Electron affinity, minimum direct gap and ionisation energy of films with (10-10) faces

Calculations with PBEsol, run in Quantum ESPRESSO, supply the electron affinity, minimum direct gap and ionisation energy of the 9 films with (10-10) faces in the table.

```
crystal           crystal structure                    film  electron affinity (eV)  minimum direct gap (eV)  ionisation energy (eV)
BaNaP(10-10)                  P-62m                   6.8 Å                   2.085                     0.57                     2.6
SiC(10-10)                 wurtzite        10.7 Å, H-capped                   2.361                     2.92                     4.9
Na3Bi(10-10)               P6_3/mmc                   4.7 Å                   2.539                     0.22                     2.8
SrNiO3(10-10)                P6_3mc                   9.3 Å                   3.054                     1.39                     4.2
Ge(10-10)                  P6_3/mmc         6.9 Å, H-capped                   3.569                     0.94                     4.4
Pb3SeS2(10-10)                P-3m1                   7.3 Å                   4.188                     1.02                     5.1
AlInCu2O4(10-10)              P-3m1                   8.0 Å                   4.438                     1.01                     4.9
Cd4Se3S(10-10)                    –  15 Å, S at the surface                   4.745                     1.04                     5.8
CdS(10-10)                NiAs type                   9.9 Å                   5.037                     0.67                     5.7
```

The ionisation energy and the electron affinity mostly rise together in this table. Compare SiC(10-10) with SrNiO3(10-10): the ionisation energy of SiC(10-10), 4.9 eV, exceeds that of SrNiO3(10-10), 4.2 eV, yet the electron affinity of SiC(10-10), 2.361 eV, is smaller than the 3.054 eV of SrNiO3(10-10). BaNaP(10-10) has the smallest electron affinity of the set and CdS(10-10) the largest, with 2.085 eV and 5.037 eV.